Calculated values of Debye temperature, shear modulus and density are reported here for 11 crystals of four elements. They were obtained with SevenNet 0.13.0 at the SevenNet-l3i5 level.

<table>
<tr><th>crystal</th><th>structure</th><th>elastic Debye temperature (K)</th><th>shear modulus (GPa)</th><th>density (g/cm³)</th></tr>
<tr><td>CsLiTa2O6</td><td>P4/mmm</td><td>504.22</td><td>96.9</td><td>7.5</td></tr>
<tr><td>In2Ni6BiSb</td><td>Pmm2</td><td>203.84</td><td>21.8</td><td>9.3</td></tr>
<tr><td>LaGd2YO6</td><td>P3m1</td><td>298.40</td><td>34.0</td><td>7.1</td></tr>
<tr><td>NiCu4Au3Sn4</td><td>Amm2</td><td>172.76</td><td>19.1</td><td>10.6</td></tr>
<tr><td>Cu3Si2GeP6</td><td>C2</td><td>341.79</td><td>27.6</td><td>3.8</td></tr>
<tr><td>ZnHg4Te4Se</td><td>I-4</td><td>141.66</td><td>13.4</td><td>7.1</td></tr>
<tr><td>AlTlSeS</td><td>R3m</td><td>214.28</td><td>20.8</td><td>6.2</td></tr>
<tr><td>LuScTi2O7</td><td>C2/c</td><td>429.14</td><td>44.1</td><td>4.6</td></tr>
<tr><td>Ga2InSbAs2</td><td>P3m1</td><td>221.45</td><td>21.4</td><td>5.3</td></tr>
<tr><td>BaHf2SnO6</td><td>P4/mmm</td><td>423.25</td><td>78.3</td><td>8.1</td></tr>
<tr><td>Mg2Cd2TeSe3</td><td>Pmm2</td><td>196.85</td><td>14.8</td><td>4.4</td></tr>
</table>

NiCu4Au3Sn4 shows the highest density of all entries, 10.6 g/cm³. At the other end of the range lies Cu3Si2GeP6, with 3.8 g/cm³. The data do not reveal any clear connection between the density and the Debye temperature.